The table below gives the band gaps of 8 crystals that contain sulfur, calculated with PBE0@PBE in GPAW 26.7.0. Keep in mind that the structures were not relaxed with the same method: the relaxation was done with PBEsol. The mean atomic mass follows from the formula of each crystal and was not calculated.

| crystal | structure | mean atomic mass (u) | band gap (eV) |
|---|---|---|---|
| ZnSO4 | F-43m | 26.91 | 7.273 |
| InPS4 | I-4 | 45.67 | 4.083 |
| MgZnCdS3 | P3m1 | 49.71 | 3.535 |
| GeCS4 | I-4 | 35.48 | 3.391 |
| Zn6TeSe3S2 | C2 | 68.41 | 3.104 |
| LiIn2AgS4 | I-4 | 59.09 | 3.035 |
| ZnCd5S6 | P31m | 68.32 | 2.972 |
| AgBi2S3Cl | P2_1/m | 93.92 | 2.016 |

In most cases, going to a crystal with a larger band gap brings a lower mean atomic mass. The tendency does not hold everywhere. Take InPS4 and GeCS4: InPS4 has the larger band gap, 4.083 eV against 3.391 eV, but its mean atomic mass of 45.67 u is higher than the 35.48 u of GeCS4. The band gap runs from 2.016 eV for AgBi2S3Cl up to 7.273 eV for ZnSO4.